### Computed volume per atom, Debye temperature and elastic constant C33 for a set of crystals that contain oxygen

Calculations with SevenNet-l3i5 in SevenNet gave the volume per atom, Debye temperature and elastic constant C33 of the 8 crystals that contain oxygen shown below.

```
crystal    structure  volume per atom (Å³)  elastic Debye temperature (K)  C33 (GPa)
Ca3ZnO4       P4/mmm                  13.2                            580        208
La2LuScO6      P-6m2                  15.7                            400        185
TiSi2SnO8      I-4m2                  10.5                            640        421
Ba2YNbO6      P4/mmm                  15.8                            464        245
ThSeO         P4/nmm                  19.4                            279        121
Ba2CeNbO6     P4/mmm                  16.3                            405        230
Sr2TaAlO6     P4/mcc                  12.3                            547        320
AlGaIn2O4      P-3m1                  12.8                            434        421
```

ThSeO shows the largest volume per atom of the set, 19.4 Å³, and TiSi2SnO8 the smallest, 10.5 Å³. Crystals with a higher Debye temperature tend to have a smaller volume per atom. An exception is Ca3ZnO4. With a higher Debye temperature than Sr2TaAlO6 (580 K and 547 K), it has the larger volume per atom (13.2 Å³ and 12.3 Å³).